# Table of band gaps for crystals that contain oxygen

The following 9 crystals that contain oxygen are shown with band gaps. The calculations used WC and were run in GPAW. Before these calculations, all crystal structures had been relaxed with PBEsol. The mean atomic mass comes from the chemical formula, not from the calculations.

```
crystal    structure  band gap (eV)  mean atomic mass (u)
SiO2      P2_12_12_1            6.0                    20
ScAlO3        I4/mcm            2.7                    24
Nb2O5           Pmmn            2.2                    38
HfTiO4          R-3m            1.5                    48
Y2HfGeO7          Cm            4.3                    49
LaNbO4          Cmmm            2.0                    49
Cu3AgO2         Cmce            0.5                    55
PtRhO4          Cmmm            0.0                    60
WPbO5           I4mm            0.5                    67
```

At 6.0 eV, the band gap of SiO2 is the largest here. The band gap of PtRhO4, 0.0 eV, is the smallest. Most pairs of crystals follow one pattern. The one with the higher mean atomic mass has the smaller band gap. An exception is Y2HfGeO7. It has a higher mean atomic mass than Nb2O5 (49 u and 38 u), yet a larger band gap (4.3 eV and 2.2 eV).

Calculated with WC, band gaps usually come out smaller than in measurement.